Below are Debye temperature, density and volume per atom of 9 crystals that contain gallium. We calculated them with SIESTA 5.4.2 at the RPBE level.

```
crystal      structure  elastic Debye temperature (K)  density (g/cm³)  volume per atom (Å³)
GaN           wurtzite                            583            5.708                12.180
Sc3GaC           Pm-3m                            570            3.889                18.495
ScGaCu2O4        P-3m1                            427            4.993                12.711
GaP           wurtzite                            416            3.838                21.782
GaInCu2O4        P-3m1                            333            5.811                13.419
GaAs       zinc blende                            327            4.775                25.150
GaAs          wurtzite                            320            4.798                25.030
GaAs              Pa-3                            314            5.156                23.290
GaAs         rock salt                            225            5.820                20.634
```

The Debye temperature ranges from 225 K for GaAs (rock salt) to 583 K for GaN. In this table, the Debye temperature tends to drop as the volume per atom rises. GaAs (zinc blende) breaks the pattern when set beside GaAs (rock salt). Its volume per atom is larger (25.150 Å³ against 20.634 Å³). Its Debye temperature, however, is higher (327 K against 225 K). One element moves down its group in GaN 583 K, GaP 416 K, GaAs (wurtzite) 320 K. Each step lowers the Debye temperature. The mean Debye temperature is 296 K for the 4 crystals that contain arsenic. It is 466 K for all other entries.